The table lists 12 crystals that contain cadmium. For each, it gives the effective electron mass, band gap and mean nearest-neighbour distance. All values were calculated with MS2 in GPAW.

```
crystal            structure  electron mass (mₑ)  band gap (eV)  mean nearest-neighbour distance (Å)
BeCdSeS                  R3m               0.211          2.312                               2.2377
AlGaCdTe4                I-4               0.529          1.736                               2.6559
Zn5CdSe2S4              P3m1               0.158          1.736                               2.3643
MgCdSeS                  R3m               0.192          2.128                               2.4992
CdSe             zinc blende               0.087          0.921                               2.6450
In2CdS4               spinel               0.141          1.730                               2.5631
Cd4TeSeS2                 Cm               0.112          0.782                               2.5939
CdSiAs2                I-42d               0.084          1.190                               2.4309
KCdF3       cubic perovskite               0.455          3.293                               2.3824
MgCdSe2                 P3m1               0.158          1.803                               2.5947
CdTe             zinc blende               0.082          1.022                               2.8107
Cd2PbSe3               I-4m2               0.268          1.163                               2.7037
```

- The effective electron mass and the band gap tend to rise together. A larger effective electron mass usually comes with a larger band gap. Some crystals may not follow.
- Cd2PbSe3 and Zn5CdSe2S4 break this trend. Cd2PbSe3 has the larger effective electron mass of the two, 0.268 mₑ against 0.158 mₑ. Yet its band gap is smaller: 1.163 eV against 1.736 eV.
- Among these crystals, KCdF3 has the largest band gap. Cd4TeSeS2 has the smallest one.
- Consider the crystals that contain tellurium. There are 3 of them. On average their band gap is 1.180 eV, against 1.808 eV for the others.

Calculations like these leave one question open. Can each crystal actually be made? They do not say, and some crystals here are only predicted.